**Computed density of states near the Fermi level and defect formation energy for point defects in crystals that contain tellurium**

This memo reports the density of states near the Fermi level and defect formation energy of 11 point defects in crystals that contain tellurium. All values were calculated with PBE+D3(BJ) using VASP.

| crystal | crystal structure | defect | DOS within 0.4 eV of the Fermi level (states/eV per atom) | defect formation energy (eV) |
|---|---|---|---|---|
| ZrSnTe4 | P2/m | Sn interstitial, cell of 25 atoms | 0.45 | -0.238 |
| Pt2TeSe2S | P3m1 | S-on-Se antisite (site 2 of 2), cell of 24 atoms | 0.29 | -0.044 |
| SnTeS | P3m1 | H interstitial, cell of 25 atoms | 0.43 | 0.510 |
| ScSbTeSe2 | R3m | Te-on-Se antisite (next to 6 Sb), cell of 30 atoms | 0.21 | 0.581 |
| VGaTe4 | P2/m | Ga-on-Te antisite (next to 1 Ga and 2 V), cell of 24 atoms | 0.57 | 0.915 |
| BaZrTe6 | Amm2 | Te interstitial, cell of 33 atoms | 0.39 | 1.267 |
| NbWTe2Se2 | P3m1 | Te vacancy (next to 3 Nb), cell of 23 atoms | 0.26 | 1.999 |
| NaAlTe2 | Amm2 | Al-on-Te antisite (4-fold site), cell of 36 atoms | 0.39 | 2.511 |
| HfTeSe | P3m1 | Te vacancy, cell of 26 atoms | 0.34 | 2.800 |
| ZrHfTeS3 | P3m1 | Zr vacancy, cell of 23 atoms | 0.21 | 4.869 |
| Hf3Ti2Te4Se6 | P3m1 | Hf vacancy (site 2 of 3), cell of 44 atoms | 0.45 | 6.714 |

No clear relation between defect formation energy and density of states near the Fermi level is apparent in this table. Defect energies are stated for neutral defects, with atoms exchanged with the pure elements.